The table lists elastic constant C12 and density for 15 crystals of space group P-6m2. We compute all values with MACE-MPA-0 in MACE 0.3.16.

<table>
<tr><th>crystal</th><th>C12 (GPa)</th><th>density (g/cm³)</th></tr>
<tr><td>La2Be3As4</td><td>42</td><td>4.559</td></tr>
<tr><td>Ta2AsP</td><td>126</td><td>11.919</td></tr>
<tr><td>Ca3NbAs2C</td><td>66</td><td>3.910</td></tr>
<tr><td>AlCu6Rh</td><td>132</td><td>8.441</td></tr>
<tr><td>WMo7N8</td><td>293</td><td>10.106</td></tr>
<tr><td>Mn2CoCuGe2</td><td>117</td><td>7.911</td></tr>
<tr><td>TiWSi2</td><td>112</td><td>8.160</td></tr>
<tr><td>CoNiRu2</td><td>186</td><td>10.609</td></tr>
<tr><td>Pd4PtGe</td><td>216</td><td>12.316</td></tr>
<tr><td>BaNa2SnO4</td><td>145</td><td>4.184</td></tr>
<tr><td>Tl3I2Br</td><td>11</td><td>6.035</td></tr>
<tr><td>Fe2CoPt</td><td>160</td><td>11.628</td></tr>
<tr><td>W4MoN5</td><td>392</td><td>15.177</td></tr>
<tr><td>GaPd4Ge</td><td>197</td><td>10.314</td></tr>
<tr><td>Mn3Al3IrSn</td><td>67</td><td>7.968</td></tr>
</table>

W4MoN5 has the highest density in the table, at 15.177 g/cm³, and Ca3NbAs2C the lowest, at 3.910 g/cm³. The elastic constant C12 and the density tend to rise together here: a higher elastic constant C12 usually comes with a higher density. Not every pair follows the pattern. For WMo7N8 and Ta2AsP, the elastic constants C12 are 293 GPa and 126 GPa, so WMo7N8 has the higher elastic constant C12, yet the densities are 10.106 g/cm³ and 11.919 g/cm³, and the density of WMo7N8 is the lower one. One more counterexample comes from BaNa2SnO4 and TiWSi2. For elastic constant C12, we get 145 GPa for BaNa2SnO4 and 112 GPa for TiWSi2. For density, we get 4.184 g/cm³ for BaNa2SnO4 and 8.160 g/cm³ for TiWSi2. So BaNa2SnO4 has the higher elastic constant C12 but the lower density.

These calculations do not show whether all of these crystals can be made, and some exist only on paper.